Fermi velocity and density of states near the Fermi level, calculated with LDA+SOC in FLEUR MaX-R8.1, for 9 crystals of space group P4/mmm. Values are below. Geometry came from an earlier relaxation with PBE, not with the method used here.

| crystal | mean Fermi velocity (×10⁵ m/s) | DOS within 0.2 eV of the Fermi level (states/eV per atom) |
|---|---|---|
| HfTaC2 | 7.497 | 0.286 |
| ZrNbC2 | 6.544 | 0.322 |
| TaNbC2 | 8.337 | 0.341 |
| TiNbC2 | 6.119 | 0.330 |
| HfNbC2 | 6.787 | 0.311 |
| TiTaC2 | 6.565 | 0.310 |
| NbVC2 | 4.971 | 0.524 |
| TaVC2 | 5.079 | 0.513 |
| TiRh | 3.479 | 1.268 |

TiRh has the highest density of states near the Fermi level in the table, 1.268 states/eV per atom. HfTaC2 has the lowest, 0.286 states/eV per atom. Crystals with a higher density of states near the Fermi level mostly have a lower Fermi velocity. Not without exceptions. One case that does not fit: TaNbC2 against TiTaC2. The density of states near the Fermi level of TaNbC2 is higher (0.341 states/eV per atom against 0.310 states/eV per atom). Its Fermi velocity is higher (8.337 ×10⁵ m/s against 6.565 ×10⁵ m/s).